Calculations with PET-OMAD-S in UPET supply the heat capacity at 300 K, transverse speed of sound and longitudinal speed of sound of 10 crystals of space group Pm-3m, and these values make up the table below. It should be kept in mind that the mean atomic mass follows from the formula alone and is not a computed result.

| crystal | isobaric heat capacity at 300 K (J/(K·mol of atoms)) | transverse speed of sound (km/s) | mean atomic mass (u) | longitudinal speed of sound (km/s) |
|---|---|---|---|---|
| KNa3I4 | 26 | 1.449 | 77.0 | 2.58 |
| Ba4Te3Se | 25 | 1.797 | 126.4 | 3.24 |
| KNa3Br4 | 26 | 1.863 | 53.5 | 3.32 |
| KNa3Cl4 | 26 | 2.496 | 31.2 | 4.39 |
| K4H3Cl | 21 | 2.580 | 24.4 | 4.57 |
| BaSr3S4 | 24 | 2.756 | 66.1 | 4.77 |
| NiIr3Si8 | 22 | 2.326 | 71.7 | 5.36 |
| KNa3F4 | 25 | 3.110 | 23.0 | 5.39 |
| Zr4C3N | 19 | 4.716 | 51.9 | 7.85 |
| TiAl3N4 | 17 | 7.088 | 23.1 | 11.17 |

Averaged over the 4 crystals that contain sodium, the heat capacity at 300 K is 26 J/(K·mol of atoms). For the remaining crystals the mean is 21 J/(K·mol of atoms). The heat capacity at 300 K and the longitudinal speed of sound tend to move in opposite directions: where the heat capacity at 300 K is higher, the longitudinal speed of sound is mostly lower. One exception is KNa3F4. Its heat capacity at 300 K of 25 J/(K·mol of atoms) exceeds the 21 J/(K·mol of atoms) of K4H3Cl, while its longitudinal speed of sound, at 5.39 km/s, is higher than that of K4H3Cl, at 4.57 km/s. Consider, too, KNa3Cl4 and Ba4Te3Se. Here KNa3Cl4 has the higher heat capacity at 300 K, 26 J/(K·mol of atoms) against 25 J/(K·mol of atoms), while its longitudinal speed of sound of 4.39 km/s is higher than that of Ba4Te3Se (3.24 km/s).